Calculations with LDA in GPAW 26.7.0 gave the effective electron mass and effective hole mass of 10 sheets that contain selenium, which are collected in the table. The structures used were those relaxed previously with PBE+D3(BJ), a separate method.

<table>
<tr><th>crystal</th><th>form</th><th>electron mass (mₑ)</th><th>hole mass (mₑ)</th></tr>
<tr><td>PtSnSe2S2</td><td>3 layers</td><td>0.87</td><td>0.516</td></tr>
<tr><td>MoSe2</td><td>4 layers</td><td>0.64</td><td>0.882</td></tr>
<tr><td>W2MoSe2S4</td><td>single layer</td><td>0.49</td><td>0.516</td></tr>
<tr><td>SnSeS</td><td>4 layers</td><td>0.35</td><td>0.451</td></tr>
<tr><td>Zr2Hf2Se3S5</td><td>2 layers</td><td>0.34</td><td>0.173</td></tr>
<tr><td>Sn3Se5S</td><td>single layer</td><td>0.33</td><td>0.377</td></tr>
<tr><td>ZrSe2</td><td>single layer</td><td>0.33</td><td>0.163</td></tr>
<tr><td>InSe</td><td>single layer</td><td>0.17</td><td>3.558</td></tr>
<tr><td>Ga3InSe4</td><td>2 layers</td><td>0.14</td><td>1.755</td></tr>
<tr><td>BiAsTeSe2</td><td>single layer</td><td>0.09</td><td>0.655</td></tr>
</table>

The largest effective electron mass in the table is that of PtSnSe2S2, at 0.87 mₑ, and the smallest is that of BiAsTeSe2, at 0.09 mₑ. Within this set, the effective hole mass gives no clear indication of the effective electron mass.